## Effective electron mass and band gap across crystals that contain potassium

The effective electron mass and band gap below are computed values. We got them with SCAN in GPAW 26.7.0, for 6 crystals that contain potassium. The structures weren't relaxed with the same method. That was done beforehand with PBEsol. Don't count the mean atomic mass as a result. It comes from the formula alone.

| crystal | electron mass (mₑ) | band gap (eV) | mean atomic mass (u) |
|---|---|---|---|
| KInSe2 (I4/mcm) | 0.3 | 2.212 | 77.97 |
| RbKPtCl6 (F-43m) | 0.7 | 2.254 | 59.15 |
| RbKSn2O3 (R-3m) | 0.3 | 1.232 | 58.57 |
| KBaZrNbO6 (F-43m) | 0.5 | 2.856 | 45.66 |
| K2TaNbO6 (Fm-3m) | 0.4 | 2.286 | 44.80 |
| K2MgH2F2 (I4/mmm) | 0.7 | 5.223 | 20.36 |

There are 3 crystals here that contain oxygen. On average their effective electron mass is 0.4 mₑ, against 0.6 mₑ for the remaining ones. Now compare the effective electron mass with the band gap. A larger effective electron mass mostly comes with a larger band gap. Here's an exception. The effective electron mass of RbKPtCl6, 0.7 mₑ, is larger than the 0.5 mₑ of KBaZrNbO6. Even so, the band gap of RbKPtCl6 is smaller: 2.254 eV, where KBaZrNbO6 has 2.856 eV.